This entry recorded the bulk modulus, elastic constant C44 and mean nearest-neighbour distance of 13 crystals of space group P6_3/mmc that contain phosphorus. All values were calculated at the PBEsol level with VASP 6.6.1.

| crystal | bulk modulus (GPa) | C44 (GPa) | mean nearest-neighbour distance (Å) |
|---|---|---|---|
| SrCuP | 73 | 45 | 2.617 |
| SrAl2P2 | 68 | 41 | 2.558 |
| SrLiP | 48 | 41 | 2.737 |
| Ca3BPO3 | 70 | 36 | 1.948 |
| SrAgP | 63 | 35 | 2.759 |
| BaAuP | 68 | 34 | 2.804 |
| Li2CuP | 66 | 34 | 2.424 |
| BaIn2P2 | 54 | 33 | 2.744 |
| Li3P | 42 | 26 | 2.458 |
| KZnP | 41 | 18 | 2.700 |
| Pb3BPO3 | 52 | 16 | 2.033 |
| HgP2 | 31 | 6 | 2.573 |
| K3P | 15 | 5 | 3.270 |

- Of the crystals listed, SrCuP had the highest elastic constant C44, 45 GPa, and K3P had the lowest elastic constant C44, 5 GPa.
- The table showed a tendency for crystals of higher elastic constant C44 to have a higher bulk modulus.
- The tendency did not hold for SrLiP and BaAuP. With a higher elastic constant C44 (41 GPa against 34 GPa), SrLiP nevertheless had the lower bulk modulus of the two (48 GPa against 68 GPa).
- The tendency did not hold for Li3P and Pb3BPO3 either. Of the two, Li3P had the higher elastic constant C44 (26 GPa, against 16 GPa for Pb3BPO3), and yet the bulk modulus of Li3P, 42 GPa, was lower than the 52 GPa of Pb3BPO3.
- Divided into the 4 crystals that contain strontium and the remaining ones, the table gave mean values of elastic constant C44 of 40 GPa and 23 GPa.